**Results for films with (100) faces that contain tungsten: surface energy and mean nearest-neighbour distance**

For 10 films with (100) faces that contain tungsten, the surface energy and mean nearest-neighbour distance come from calculations with PET-MAD-S 1.6 in UPET. The table collects them.

| crystal | crystal structure | film | surface energy (J/m²) | mean nearest-neighbour distance (Å) |
|---|---|---|---|---|
| TiWO5(100) | Pmn2_1 | 7.6 Å | 0.524 | 1.774 |
| WSO(100) | Cmmm | 6.9 Å | 0.547 | 2.054 |
| WMo3N2(100) | Imm2 | 8.4 Å | 2.146 | 2.075 |
| WP2(100) | C2/m | 14.8 Å | 1.580 | 2.406 |
| NbW2Si6(100) | C2/m | 8.0 Å | 2.080 | 2.537 |
| TaWSi4(100) | C2/m | 8.0 Å | 2.027 | 2.540 |
| WSiGe(100) | P4/nmm | 6.5 Å | 2.407 | 2.560 |
| NbW2(100) | I4/mmm | 6.4 Å | 3.519 | 2.627 |
| TiW2(100) | C2/m | 15.7 Å | 3.314 | 2.673 |
| TaW(100) | Cmmm | 8.0 Å | 3.535 | 2.697 |

- At the top of the range in surface energy is TaW(100), with 3.535 J/m². At the bottom is TiWO5(100), with 0.524 J/m².
- The mean nearest-neighbour distance and the surface energy tend to rise together. A larger mean nearest-neighbour distance usually comes with a higher surface energy.
- Compare TaWSi4(100) with WMo3N2(100). The mean nearest-neighbour distance is 2.540 Å for TaWSi4(100) and 2.075 Å for WMo3N2(100). The surface energy is 2.027 J/m² for TaWSi4(100) and 2.146 J/m² for WMo3N2(100), so it is lower for the crystal with the larger mean nearest-neighbour distance.
- WSO(100) and WMo3N2(100) are close in mean nearest-neighbour distance, at 2.054 Å and 2.075 Å. In surface energy they are far apart, at 0.547 J/m² and 2.146 J/m².